### Films with (001) faces and their density of states near the Fermi level and work function

We calculated the density of states near the Fermi level and work function of 8 films with (001) faces with vdW-DF-cx, using SIESTA 5.4.2, and the results are listed below. Structure relaxation was done beforehand, using PBE.

| crystal | crystal structure | film | DOS within 0.2 eV of the Fermi level (states/eV per atom) | work function (eV) |
|---|---|---|---|---|
| IrRu2(001) | C2/m | 12.5 Å | 1.07 | 5.0 |
| Zr2HfCN2(001) | Immm | 14.7 Å | 0.32 | 2.1 |
| NiSi(001) | P2_13 | 6.8 Å | 0.39 | 4.6 |
| Ga2Co(001) | P4/mmm | 5.7 Å | 0.78 | 4.3 |
| CoNiPt(001) | P2/m | 6.4 Å | 1.34 | 5.0 |
| ZrTa2C3(001) | Immm | 19.3 Å | 0.30 | 4.1 |
| Co2PtSi6(001) | Immm | 11.5 Å | 0.46 | 4.8 |
| IrTe2(001) | Pa-3 | 6.5 Å | 0.98 | 4.7 |

If you compare pairs of crystals, the one with the larger work function mostly also has the higher density of states near the Fermi level. Compare NiSi(001) with Ga2Co(001): NiSi(001) has a larger work function (4.6 eV versus 4.3 eV), and still its density of states near the Fermi level of 0.39 states/eV per atom is lower than the 0.78 states/eV per atom of Ga2Co(001). Among these crystals, CoNiPt(001) has the highest density of states near the Fermi level (1.34 states/eV per atom) and ZrTa2C3(001) the lowest (0.30 states/eV per atom).